Calculations with PET-OMat-S in UPET gave the volume per atom, formation energy and density of 8 crystals of two elements. The table below shows the results. Unlike the other values, the mean atomic mass follows directly from the formula.

| crystal | structure | volume per atom (Å³) | mean atomic mass (u) | formation energy (eV/atom) | density (g/cm³) |
|---|---|---|---|---|---|
| NbAl | WC type | 17.467 | 60 | -0.1879 | 5.70 |
| Lu2Zn17 | R-3m | 15.861 | 77 | -0.2062 | 8.05 |
| Cu2Ag | P4/nmm | 14.432 | 78 | 0.1578 | 9.01 |
| Ca2Ag7 | Cmcm | 21.049 | 93 | -0.2444 | 7.32 |
| CuRu7 | P4/mmm | 13.955 | 96 | 0.5030 | 11.47 |
| MgPb | R-3m | 26.947 | 116 | -0.0317 | 7.13 |
| HgPd3 | I4/mmm | 16.616 | 130 | -0.1292 | 12.99 |
| AuPt2 | C2/c | 16.334 | 196 | 0.0571 | 19.90 |

The mean atomic mass and the density tend to rise together. A higher mean atomic mass usually goes with a higher density. The tendency does not hold for MgPb and Cu2Ag. The mean atomic mass of MgPb is higher: 116 u against 78 u. But its density is lower: 7.13 g/cm³ against 9.01 g/cm³. Density equals mean atomic mass divided by volume per atom. The mean atomic mass of MgPb is larger than that of Cu2Ag. Its volume per atom is also larger, 26.947 Å³ against 14.432 Å³. The volume wins, and MgPb is the less dense crystal.